The table lists the band gap, lattice parameter a and formation energy of 9 crystals of space group I-42d, calculated with vdW-DF-cx in SIESTA 5.4.2. The mean atomic mass is not a calculated result but follows directly from the formula.

```
crystal  band gap (eV)  mean atomic mass (u)  a (Å)  formation energy (eV/atom)
SiSnAs2          0.000                  74.2  6.939                        0.07
CdGeP2           0.647                  61.7  5.781                       −0.05
CdSiAs2          0.500                  72.6  5.949                       −0.08
MgGeP2           1.459                  39.7  5.825                       −0.28
AlAgSe2          1.269                  73.2  6.028                       −0.57
MgSnN2           0.999                  42.8  4.890                       −0.59
AlCuS2           1.993                  38.7  5.312                       −0.92
MgSiN2           3.443                  20.1  4.663                       −1.42
AlCuO2           0.000                  30.6  4.551                       −1.97
```

There is a broad tendency for the formation energy and the mean atomic mass to rise together, with some exceptions. Compare CdGeP2 and AlAgSe2: the formation energy is higher for CdGeP2 (−0.05 eV/atom as opposed to −0.57 eV/atom), yet the mean atomic mass of CdGeP2 is lower, at 61.7 u against 73.2 u. Crystals that contain aluminium, of which there are 3, have a mean formation energy of −1.15 eV/atom. The rest average −0.39 eV/atom.